Calculations with LDA in SIESTA gave the band gaps of 8 crystals of space group P312, which are listed in the table. The crystal structures had been relaxed with PBEsol before these calculations. Unlike the other columns, the mean atomic mass came directly from the formula of each crystal.

```
crystal,band gap (eV),mean atomic mass (u)
Ti3GeO8,3.491,28.7
CaTiMoO6,2.603,31.1
CaCrMoO6,0.000,31.6
CaZrMoO6,2.624,35.9
CaMoSnO6,1.903,39.0
CaHfMoO6,2.571,45.6
CdCu2SnO4,0.000,52.8
Nb6CN2,0.000,66.4
```

In most pairs of crystals, the one with the larger band gap had the lower mean atomic mass. An example that did not follow was CaHfMoO6 against CaCrMoO6. The band gap was 2.571 eV for CaHfMoO6 and 0.000 eV for CaCrMoO6, yet the mean atomic mass of CaHfMoO6 (45.6 u) was higher than that of CaCrMoO6 (31.6 u).

These calculations did not show whether all of these crystals can be made, and some of them exist only on paper.